Calculations with PBEsol in VASP gave elastic constant C11, elastic constant C12 and Young's modulus for 14 crystals that contain arsenic, as tabulated below. Mean atomic mass is taken from the formula and is not an output of the calculations.

```
crystal,structure,C11 (GPa),C12 (GPa),mean atomic mass (u),Young's modulus (GPa)
K5Sr2As3,I4/mmm,37,16.4,59.5,30.10
Na3AsS4,I-43m,50,15.4,34.0,21.30
BaNaAs,P-6m2,60,36.4,78.4,31.96
GaIn3As4,P-43m,84,45.8,89.2,73.56
Al4Bi3As,P-4m2,84,24.1,101.2,62.64
Y4As2Se3,P-6m2,102,59.2,82.5,60.96
GaIn2As2P,P3m1,110,41.1,80.0,81.45
In4AsP2N,R3m,113,47.9,76.3,77.93
Li5HfAs2N,P4/mmm,135,30.1,41.9,121.85
Al3Ga2As4P,I-4m2,139,29.2,55.1,106.29
Ga2InB2As5,I-4m2,158,30.3,65.0,126.82
AlB2As3,P3m1,197,43.0,45.6,172.38
ZrHfAsC,P3m1,250,113.3,89.2,129.62
MoAs,I4_1md,324,171.2,85.4,237.14
```

Young's modulus is highest for MoAs (237.14 GPa) and lowest for Na3AsS4 (21.30 GPa). The table shows a tendency for elastic constant C11 to be higher where Young's modulus is higher. GaIn3As4 and Y4As2Se3 run against this tendency. GaIn3As4 has the higher Young's modulus, 73.56 GPa against 60.96 GPa, yet its elastic constant C11 is lower: 84 GPa against 102 GPa.